# Crystals that contain manganese: mean nearest-neighbour distance, formation energy and elastic constant C44

For 12 crystals that contain manganese, the mean nearest-neighbour distance, formation energy and elastic constant C44 were calculated with SevenNet-l3i5, using SevenNet, and the results are collected in the following table.

```
crystal	structure	mean nearest-neighbour distance (Å)	formation energy (eV/atom)	C44 (GPa)
MnHgSi	half-Heusler	2.712	0.4306	7.28
MnCu3N	P4/mmm	2.073	0.0521	33.73
MnCoNi	I4mm	2.399	-0.0125	151.01
Mn2Ag3Pd3	I4mm	2.755	-0.0808	44.76
MnFeNi3Pt3	P-4m2	2.558	-0.1610	86.21
Mn3CoNiPt	P4mm	2.543	-0.1950	82.04
MnCoRu2Ge2	P3m1	2.487	-0.2020	41.27
Mn2HgTe2Se	P3m1	2.671	-0.2035	9.89
MnPtSb	half-Heusler	2.699	-0.3953	30.14
MnCoB2	I-4m2	1.961	-0.4237	92.04
BaMnCoAs2	I-4m2	2.579	-0.6229	27.63
Na4MnTe2Cl2	I4/mmm	2.766	-1.0531	7.20
```

In general, a higher elastic constant C44 goes together with a smaller mean nearest-neighbour distance. Compare Mn2Ag3Pd3 with BaMnCoAs2. The elastic constant C44 is higher for Mn2Ag3Pd3 (44.76 GPa, against 27.63 GPa), while the mean nearest-neighbour distance of Mn2Ag3Pd3 is larger (2.755 Å, against 2.579 Å). For the 3 crystals that contain nickel, the elastic constant C44 averages 106.42 GPa, against 32.66 GPa for the other crystals.